# Calculated mean nearest-neighbour distance and density for crystals of space group P-6m2

The table lists 16 crystals of space group P-6m2 with their mean nearest-neighbour distance and density, calculated with PBEsol in VASP 6.6.1. Unlike the other columns, the mean atomic mass comes directly from the formula, not from the calculations.

```
crystal     mean nearest-neighbour distance (Å)  density (g/cm³)  mean atomic mass (u)
KCaCO3F                                   1.768            2.648                  22.6
Al5GaN6                                   1.906            3.991                  24.1
VGeH                                      2.075            6.727                  41.5
VAg2PbO4                                  2.077            7.196                  67.2
W3Mo2C5                                   2.188           12.996                  80.3
Ta2WMoN4                                  2.188           14.010                  87.2
Cd3Ge3B2C2                                2.189            6.524                  60.1
MgCo6P4                                   2.252            6.880                  45.6
Nb4As2O                                   2.301            7.782                  76.8
Co2Pt2SiGe                                2.450           12.973                 101.5
Ag3Ru7                                    2.634           12.036                 103.1
CoRe6Mo                                   2.678           18.671                 159.0
Ir9Mo                                     2.697           21.321                 182.6
Y4Sb2S3                                   2.779            4.834                  77.3
Zr7V                                      3.015            6.669                  86.2
RbSr2AsBr2                                3.214            3.989                  82.6
```

The mean nearest-neighbour distance ranges from 1.768 Å for KCaCO3F to 3.214 Å for RbSr2AsBr2. Crystals with a larger mean nearest-neighbour distance mostly have a higher mean atomic mass as well. Y4Sb2S3 and Ta2WMoN4 go against this tendency: Y4Sb2S3 has the larger mean nearest-neighbour distance (2.779 Å against 2.188 Å), yet its mean atomic mass, 77.3 u, is lower than that of Ta2WMoN4, 87.2 u.